For 7 crystals that contain boron, the effective hole mass, mean nearest-neighbour distance and formation energy were calculated with PBE using GPAW 26.7.0, and the results are gathered in the following table. The mean atomic mass listed in the table is not a result of the calculations but follows directly from the chemical formula.

| crystal | structure | hole mass (mₑ) | mean nearest-neighbour distance (Å) | formation energy (eV/atom) | mean atomic mass (u) |
|---|---|---|---|---|---|
| Sc2B2S5O | C2 | 0.600 | 1.81 | -1.3523 | 28.78 |
| ScIn2BN4 | Pm | 0.824 | 1.86 | -0.2730 | 42.68 |
| BN | wurtzite | 0.695 | 1.57 | -1.1601 | 12.41 |
| Cs2GaBSe6 | P2_1 | 1.665 | 2.51 | -0.6949 | 82.02 |
| BP | wurtzite | 0.363 | 1.96 | -0.4155 | 20.89 |
| AlGa2BN4 | Amm2 | 0.427 | 1.76 | -0.5703 | 29.16 |
| GaBSbAs | R3m | 0.134 | 2.25 | 0.0629 | 69.30 |

In most cases, a crystal whose mean atomic mass is higher than that of another also has the larger mean nearest-neighbour distance of the two, though some pairs depart from this pattern. An exception can be seen in AlGa2BN4 compared with BP, since AlGa2BN4 has a higher mean atomic mass (29.16 u as opposed to 20.89 u) but a smaller mean nearest-neighbour distance (1.76 Å as opposed to 1.96 Å). The largest mean nearest-neighbour distance in the table is found for Cs2GaBSe6, namely 2.51 Å, and the smallest for BN, namely 1.57 Å.